Calculated with LDA in VASP: electron affinity, mean nearest-neighbour distance and band gap of 11 films that contain oxygen.

```
crystal        crystal structure                    film  electron affinity (eV)  mean nearest-neighbour distance (Å)  band gap (eV)
CO2(100)                P4_12_12                   6.0 Å                    4.29                                1.288          4.588
SiO2(110)                 rutile                   5.9 Å                    4.28                                1.694          4.131
HfSiO4(110)             I4_1/amd                   6.9 Å                    3.89                                1.712          4.266
LiAsO3(11-20)                R-3                   7.2 Å                    5.05                                1.800          2.827
Al3InO6(0001)                  –  9 Å, In at the surface                    2.77                                1.824          1.919
AlGaO3(100)                 C2/m                  17.3 Å                    3.76                                1.830          3.292
ScTaO4(001)                 P2/c                   5.1 Å                    4.31                                1.890          2.801
TiO2(001)               I4_1/amd                  11.8 Å                    5.12                                1.915          1.345
SnO2(100)               I4_1/amd                   6.0 Å                    5.54                                1.997          1.268
MgO(001)               rock salt                  12.5 Å                    1.71                                2.076          3.799
SrO(110)               rock salt                   5.4 Å                    2.09                                2.458          1.039
```

The table shows a tendency: a larger band gap goes mostly with a smaller mean nearest-neighbour distance. MgO(001) and Al3InO6(0001) go against this. MgO(001) has the larger band gap (3.799 eV against 1.919 eV), yet its mean nearest-neighbour distance is larger: 2.076 Å against 1.824 Å. Of all entries, CO2(100) shows the largest band gap (4.588 eV) and SrO(110) the smallest (1.039 eV).